For 14 crystals of space group P3m1, elastic constant C33, longitudinal speed of sound and shear modulus were computed using SevenNet-0 in SevenNet, and the results are collected below. No calculation lies behind the mean atomic mass. It is fixed by the composition in the formula.

```
crystal     C33 (GPa)  longitudinal speed of sound (km/s)  mean atomic mass (u)  shear modulus (GPa)
Sc3Al2InN6        213                               7.464                    32                 53.6
TiCoNiSi6         239                               6.931                    37                 38.9
TiNbMoN3          209                               6.112                    46                 49.5
AlCoCu            280                               5.716                    50                 53.9
FeCo2Ni           485                               5.692                    58                 85.0
TiNb2Co8Mo        291                               5.568                    67                 48.5
Si7Ge3Sn2         122                               5.067                    54                 26.7
Al3Sb2As           93                               4.513                    67                 20.7
NiPdSi            112                               4.461                    64                 18.8
Mg3HgSeS3          81                               4.274                    56                 16.0
In2AsP             81                               4.051                    84                 23.3
Zn2TeS             89                               3.783                    73                 13.7
In3SbAsN           91                               3.318                    93                 10.0
Cd2SbBr            38                               2.760                   107                  6.0
```

- Between Cd2SbBr (38 GPa) and FeCo2Ni (485 GPa) lies the whole spread of elastic constant C33 in this table.
- In general, shear modulus and elastic constant C33 go up together here, with a few departures.
- Compare In2AsP with In3SbAsN. The shear modulus of In2AsP is 23.3 GPa, that of In3SbAsN 10.0 GPa, and yet the elastic constant C33 of In2AsP (81 GPa) is lower than that of In3SbAsN (91 GPa).
- Here too the tendency breaks down. With 53.6 GPa, Sc3Al2InN6 has a higher shear modulus than TiNb2Co8Mo (48.5 GPa). Its elastic constant C33 of 213 GPa is nonetheless lower than the 291 GPa found for TiNb2Co8Mo.